## Computed defect formation energy and maximum gap near the Fermi level of point defects in crystals that contain cadmium

Using r2SCAN in VASP, we computed the defect formation energy and maximum gap near the Fermi level of 13 point defects in crystals that contain cadmium. The table summarizes these results.

\begin{tabular}{lrrrr}
\hline
crystal & crystal structure & defect & defect formation energy (eV) & max. gap near the Fermi level (eV) \\
\hline
Ba2CdWO6 & Fm-3m & O vacancy, cell of 29 atoms & 4.6 & 1.42 \\
Ti2ZnCdO6 & R3 & Zn-on-Cd antisite, cell of 40 atoms & -0.5 & 3.57 \\
Cd5Te2SeS2 & R3m & S vacancy (site 2 of 2), cell of 29 atoms & 2.9 & 0.62 \\
Ga2CdO4 & spinel & Cd-on-Ga antisite, cell of 28 atoms & 4.1 & 1.61 \\
ZnCd5S6 & P3m1 & S vacancy (site 4 of 6), cell of 47 atoms & 3.4 & 1.31 \\
Cd2SeS & P-4m2 & S-on-Se antisite, cell of 32 atoms & -0.1 & 1.24 \\
CdHgS2 & P-4m2 & Hg-on-S antisite, cell of 32 atoms & 3.0 & 0.95 \\
Cd2PbTe2Se & Cm & Cd vacancy (site 4 of 4), cell of 35 atoms & 2.4 & 1.49 \\
MgZnCdTe3 & P3m1 & Zn-on-Mg antisite (site 2 of 2), cell of 48 atoms & 1.0 & 1.50 \\
Al4CdP4Se & R3m & Al interstitial, cell of 41 atoms & 3.7 & 0.56 \\
CaCdSi2O6 & C2/c & Cd-on-Ca antisite, cell of 40 atoms & 4.6 & 3.83 \\
Cd4HgTe3Se2 & Imm2 & Hg-on-Cd antisite (site 2 of 4), cell of 30 atoms & 0.9 & 0.47 \\
CdS & rock salt & Cd interstitial, cell of 33 atoms & 4.2 & 0.74 \\
\hline
\end{tabular}

In this set, the maximum gap near the Fermi level does not follow the defect formation energy in any clear way. We separate the 4 crystals that contain oxygen from the rest. Their mean maximum gap near the Fermi level is 2.61 eV, against 0.99 eV for the others. Each defect is neutral. Its energy is computed for atoms exchanged with the pure elements.